### Values of density of states near the Fermi level and work function in a set of films that contain silicon

Below are PBE values of density of states near the Fermi level and work function for 15 films that contain silicon, all calculated with VASP.

| crystal | crystal structure | film | DOS within 0.2 eV of the Fermi level (states/eV per atom) | work function (eV) |
|---|---|---|---|---|
| Si3GeC2(100) | I-4m2 | 9.8 Å | 0.14 | 4.5 |
| CoNi2Si6(001) | Immm | 11.4 Å | 0.23 | 4.8 |
| NbSiC2(11-20) | R3m | 8.0 Å | 0.30 | 4.0 |
| Co2CuPdSi4(010) | – | 12 Å, Pd at the surface | 0.42 | 4.2 |
| CoPtSi4(11-20) | R-3m | 3.9 Å | 0.43 | 4.7 |
| NiPtSiGe(010) | P2_1/m | 7.1 Å | 0.44 | 4.7 |
| TaW2MoSi8(100) | – | 9 Å, Ta at the surface | 0.53 | 4.1 |
| W5Si5Ge3Sn2(100) | – | 8 Å, Sn at the surface | 0.55 | 4.5 |
| WMoSi4(100) | – | 8 Å, Si at the surface | 0.55 | 4.5 |
| ScVSi4(110) | F222 | 4.2 Å | 0.59 | 4.0 |
| Ta5Si2As3(100) | – | 9 Å, Si at the surface | 0.68 | 4.6 |
| TiMoSi2(100) | – | 8 Å, Ti at the surface | 0.73 | 4.3 |
| HfCoSi(110) | – | 8 Å, Co at the surface | 0.77 | 3.7 |
| Ta3Si4Ge2(001) | C2 | 6.7 Å | 0.80 | 4.2 |
| CoNiSi(100) | Pmn2_1 | 3.7 Å | 1.45 | 4.7 |

Values of density of states near the Fermi level range from 0.14 states/eV per atom for Si3GeC2(100) to 1.45 states/eV per atom for CoNiSi(100). Within these crystals, the density of states near the Fermi level gives little guide to the work function.